The band gap and energy above the bulk shown below were computed for 12 sheets that contain zinc using rev-vdW-DF2 in Quantum ESPRESSO 7.5.

```
crystal,form,band gap (eV),energy above the bulk (J/m²)
ZnCl2,3 layers,4.134,0.23
ZnSnSeS,single layer,1.761,0.26
ZnSnS2,2 layers,1.161,0.30
ZnPtO2,3 layers,0.724,0.52
ZnBi2Te4,single layer,0.523,0.35
ZnPbO2,single layer,0.423,0.26
ZnSnTe2,2 layers,0.342,0.35
ZnIn2S4,single layer,0.000,0.49
Zn2In2S5,2 layers,0.000,0.79
ZnSiTe3,single layer,0.000,0.40
ZnGeSb2,2 layers,0.000,0.55
ZnSnTeSe,2 layers,0.000,1.12
```

The energy above the bulk and the band gap broadly move in opposite directions: where the energy above the bulk is higher, the band gap is usually smaller. An example of an exception is provided by ZnPtO2 and ZnSnTe2. The energy above the bulk is higher for ZnPtO2 (0.52 J/m²) than for ZnSnTe2 (0.35 J/m²), but the band gap is larger for ZnPtO2, at 0.724 eV against 0.342 eV.